The table below lists the longitudinal speed of sound, Debye temperature and Young's modulus of 12 crystals of space group Fm-3m, which I calculated with EAM in LAMMPS. The mean atomic mass in the table is not a calculated result. It follows directly from the chemical formula.

| crystal | longitudinal speed of sound (km/s) | mean atomic mass (u) | elastic Debye temperature (K) | Young's modulus (GPa) |
|---|---|---|---|---|
| Ni7Cu | 5.66 | 59.30 | 458.27 | 218 |
| Ta3W | 4.34 | 181.67 | 281.12 | 220 |
| Al7Pt | 5.62 | 47.99 | 388.67 | 114 |
| FeAu7 | 3.54 | 179.33 | 193.64 | 109 |
| CuPt7 | 4.30 | 178.64 | 261.65 | 203 |
| TaW3 | 4.92 | 183.12 | 346.34 | 338 |
| CoNi6Pt | 5.15 | 75.77 | 388.01 | 202 |
| Ti3Mo | 5.90 | 59.89 | 385.79 | 137 |
| FeMo3 | 5.96 | 85.92 | 445.13 | 269 |
| AgMo3 | 5.73 | 98.93 | 392.86 | 236 |
| Fe7Cu | 4.34 | 56.81 | 284.58 | 82 |
| Ta3Mo | 4.47 | 159.70 | 288.65 | 204 |

I find the highest Debye temperature for Ni7Cu, 458.27 K, and the lowest Debye temperature for FeAu7, 193.64 K. Crystals with a higher longitudinal speed of sound tend to have a higher Debye temperature as well, though not in every case. One exception is Ti3Mo: its longitudinal speed of sound is higher than that of Ni7Cu (5.90 km/s against 5.66 km/s), yet its Debye temperature is lower (385.79 K against 458.27 K).